A look at minimum direct gaps in crystals that contain nitrogen

None of the values below were measured. The minimum direct gaps of these 8 crystals that contain nitrogen were calculated with G0W0@PBEsol in VASP 6.6.1. These values rest on structures that had already been relaxed with a different method, PBEsol. Of all the numbers in the table, only the mean atomic mass is fixed by the formula instead of calculated.

```
crystal   structure  minimum direct gap (eV)  mean atomic mass (u)
ZnSiN2          R3m                    2.014                 30.37
Li9P2N         R-3m                    2.243                 11.53
YAl2InN4       C2/m                    2.943                 39.21
MgSiN2          R3m                    3.135                 20.10
ScAlInN3       P3m1                    3.520                 38.13
AlGa2N3      P6_3mc                    3.865                 34.74
ScAlN2        P-4m2                    4.234                 24.99
ScAlN2         P3m1                    4.556                 24.99
```

In this table, mean atomic mass and minimum direct gap show no clear relation to each other. Among the 5 crystals that contain aluminium, the mean minimum direct gap is 3.824 eV. For all the others it is 2.464 eV.